Films that contain silicon: density of states near the Fermi level, surface energy and mean nearest-neighbour distance

We calculated the density of states near the Fermi level, surface energy and mean nearest-neighbour distance of 12 films that contain silicon with PBE, using GPAW 26.7.0. The table shows the results.

| crystal | crystal structure | film | DOS within 0.2 eV of the Fermi level (states/eV per atom) | surface energy (J/m²) | mean nearest-neighbour distance (Å) |
|---|---|---|---|---|---|
| Ta2V3Si(10-10) | P6_3/mmc | 12.8 Å | 1.1 | 2.732 | 2.5549 |
| WSi2(110) | I4/mmm | 11.4 Å | 0.5 | 2.269 | 2.5509 |
| NbV2Si6(001) | C222 | 19.4 Å | 0.6 | 2.178 | 2.5069 |
| Ti4PdSi(11-20) | P-6m2 | 9.0 Å | 1.5 | 1.859 | 2.5585 |
| HfSi(11-20) | NiAs type | 5.6 Å | 1.1 | 1.787 | 2.6450 |
| TaWSi2Ge2(100) | C2/m | 16.4 Å | 0.5 | 1.715 | 2.6578 |
| TiTaSiGe(100) | Pmn2_1 | 7.0 Å | 0.8 | 1.642 | 2.5219 |
| CoNiSi4(110) | I4_1/amd | 7.6 Å | 0.4 | 1.491 | 2.3251 |
| Fe2SiGe(100) | P2_1 | 4.6 Å | 0.7 | 1.450 | 2.3457 |
| CoNi2Si6(11-20) | P-3m1 | 3.8 Å | 0.4 | 1.377 | 2.3069 |
| SiSn2C(11-20) | P3m1 | 5.9 Å | 0.5 | 0.704 | 2.2845 |
| NiPdSiGe(110) | Pmm2 | 9.4 Å | 0.3 | 0.636 | 2.3852 |

- Crystals with a higher surface energy mostly have a larger mean nearest-neighbour distance as well.
- The tendency does not hold for WSi2(110) and TaWSi2Ge2(100). Although the surface energy of WSi2(110) is higher (2.269 J/m² against 1.715 J/m²), its mean nearest-neighbour distance is smaller (2.5509 Å against 2.6578 Å).
- Ta2V3Si(10-10) has the highest surface energy in the table, 2.732 J/m², and NiPdSiGe(110) has the lowest, 0.636 J/m².